I have now computed minimum optical phonon frequency and degree of spin polarisation near the Fermi level for 12 crystals that contain cobalt with PBEsol, running Quantum ESPRESSO, and the results are collected in the following table.

```
crystal   structure  min. optical phonon at Γ (cm⁻¹)  degree of spin polarisation (%)
CoNiRu2        Pmmm                           134.62                                6
Co2IrMo      P4/mmm                           117.64                               10
Al2CoPt     Heusler                           161.29                               18
Co2Cu     CdI2 type                           104.06                               54
Co2RuSi     Heusler                           173.58                               56
CoPt         P4/mmm                           162.82                               64
CoCu3    Cu3Au type                           180.19                               72
Co3Cu        P4/mmm                           150.07                               72
CoPd        WC type                           143.28                               73
Co3Pd    Cu3Au type                           101.02                               74
CoAg      NiAs type                            62.21                               74
Co2NiPt        P4mm                           145.99                               77
```

The values of degree of spin polarisation near the Fermi level do not follow the minimum optical phonon frequency in any obvious way. The minimum optical phonon frequency ranges from 62.21 cm⁻¹ for CoAg to 180.19 cm⁻¹ for CoCu3. I compared Al2CoPt and CoPt, whose minimum optical phonon frequency is almost the same at 161.29 cm⁻¹ and 162.82 cm⁻¹. Their degree of spin polarisation near the Fermi level, however, is clearly different, 18 % for the first and 64 % for the second.